Computed volume per atom, formation energy and density for crystals that contain niobium

For 13 crystals that contain niobium, the volume per atom, formation energy and density given below were calculated with optB88-vdW in CP2K. The column of mean atomic mass is fixed by the composition and does not depend on the calculations.

```
crystal,structure,mean atomic mass (u),volume per atom (Å³),formation energy (eV/atom),density (g/cm³)
NbBiTe4,Imma,135.4,35.216,-0.212,6.384
Nb4Te3,R-3m,107.8,22.396,0.128,7.991
TaNbW2Se8,Pmm2,106.1,22.280,-0.685,7.908
Ta2NbReS8,P3m1,74.8,19.453,-1.098,6.384
TaNbMo,P3m1,123.3,17.306,-0.091,11.828
Nb3W4,Cm,144.9,16.783,-0.059,14.333
Ti3NbGe2,I4mm,63.6,16.534,-0.504,6.390
NbMo3,P4/mmm,95.2,16.462,-0.078,9.602
Ta3Nb2Si4C,Imm2,85.3,15.896,-0.088,8.911
NbZn2,cubic Laves,74.6,15.215,-0.127,8.137
Zr2NbCN2,P3m1,52.6,12.050,-1.497,7.243
Zr3NbW2N6,Cm,68.2,11.610,-1.140,9.754
TaNb2N3,Amm2,68.1,11.032,-1.399,10.255
```

The smallest volume per atom, 11.032 Å³, belongs to TaNb2N3, and the largest, 35.216 Å³, to NbBiTe4. Crystals with a larger volume per atom tend to have a higher mean atomic mass as well. Nb4Te3 is an exception: its volume per atom is larger than that of Nb3W4 (22.396 Å³ against 16.783 Å³), yet its mean atomic mass is lower (107.8 u against 144.9 u). Comparing Ti3NbGe2 with NbZn2 gives a further deviation, since Ti3NbGe2 combines the larger volume per atom (16.534 Å³, against 15.215 Å³ for NbZn2) with the lower mean atomic mass (63.6 u, against 74.6 u). Averaged over the 3 crystals that contain nitrogen, the volume per atom is 11.564 Å³, against 19.754 Å³ for the rest.